# Crystals of space group R3m that contain oxygen: density and band gap

Here we look at 8 crystals of space group R3m that contain oxygen. Their density and band gap were calculated with vdW-DF-cx, using SIESTA, and are collected in the table. The mean atomic mass is not a result of the calculations. It follows directly from the chemical formula.

<table>
<tr><th>crystal</th><th>density (g/cm³)</th><th>band gap (eV)</th><th>mean atomic mass (u)</th></tr>
<tr><td>MgZnO2</td><td>4.1</td><td>1.758</td><td>30.42</td></tr>
<tr><td>KBrO3</td><td>3.4</td><td>2.998</td><td>33.40</td></tr>
<tr><td>KNbO3</td><td>4.6</td><td>1.920</td><td>36.00</td></tr>
<tr><td>Ca2Zn5O7</td><td>4.6</td><td>1.194</td><td>37.07</td></tr>
<tr><td>InGaZnO4</td><td>6.2</td><td>1.180</td><td>44.85</td></tr>
<tr><td>InCuO2</td><td>6.3</td><td>0.000</td><td>52.59</td></tr>
<tr><td>LaSbO3</td><td>5.0</td><td>3.186</td><td>61.73</td></tr>
<tr><td>ZrTiPb2O6</td><td>8.1</td><td>2.531</td><td>64.95</td></tr>
</table>

Crystals with a higher mean atomic mass mostly have a higher density as well. Not every pair follows this. Although KBrO3 has a higher mean atomic mass than MgZnO2 (33.40 u against 30.42 u), its density is lower (3.4 g/cm³ against 4.1 g/cm³). Although the atoms of KBrO3 are heavier, it is the less dense of the two. The reason is that they take up more room: 16.449 Å³ per atom against 12.176 Å³ for MgZnO2. In this set, no crystal has a density above that of ZrTiPb2O6 (8.1 g/cm³), and none has one below that of KBrO3 (3.4 g/cm³).